The table below gives the elastic constant C44, Fermi velocity and Poisson's ratio of 8 elemental crystals, calculated with vdW-DF-cx in SIESTA 5.4.2.

```
crystal  structure  C44 (GPa)  mean Fermi velocity (×10⁵ m/s)  Poisson's ratio
Ti             fcc      63.56                           3.530             0.35
Sn           Pm-3m       4.52                          13.259             0.37
Si           Pm-3m      12.06                          13.207             0.36
Au             fcc      63.76                          13.774             0.40
In             bcc       8.70                          15.027             0.46
Au             bcc      76.52                          14.264             0.43
W              bcc     155.62                           8.280             0.29
Cu             fcc     104.48                          11.294             0.33
```

There is a general tendency for the Fermi velocity to be higher where the Poisson's ratio is higher. This does not hold for Ti and W. The Poisson's ratio of Ti is higher, at 0.35 against 0.29, but its Fermi velocity is lower, at 3.530 ×10⁵ m/s against 8.280 ×10⁵ m/s. The Fermi velocity ranges from 3.530 ×10⁵ m/s for Ti to 15.027 ×10⁵ m/s for In.